Crystals that contain silver: Debye temperature and band gap

The table below lists 11 crystals that contain silver with their Debye temperature and band gap, all calculated with PBE in the unnamed plane-wave code. Whether every one of these crystals can actually be made is not something these calculations tell you. Some are known only on paper.

```
crystal             elastic Debye temperature (K)  band gap (eV)
AgAu7 (Fm-3m)                               159.0          0.000
TaAgO3 (Cmcm)                               181.3          1.775
CdAg2GeSe4 (I-42m)                          182.0          0.000
Li2Ag2SO (Immm)                             190.4          1.144
Ag2F (CdI2 type)                            194.2          0.000
TaAgS3 (R3c)                                210.1          0.683
InAgS2 (I-42d)                              210.8          0.328
BaCuAgO2 (C2/c)                             220.9          1.720
Cd2AgCCl (Imma)                             230.8          1.022
MgAg (CsCl type)                            270.9          0.000
Na5Li2AgO4 (C2/m)                           303.9          1.081
```

In this table the Debye temperature and the band gap show no clear relation. AgAu7 sits at the low end with a Debye temperature of 159.0 K, and Na5Li2AgO4 at the high end with 303.9 K. A close match in Debye temperature does not mean a close band gap. TaAgO3 and CdAg2GeSe4 have 181.3 K and 182.0 K, but 1.775 eV and 0.000 eV.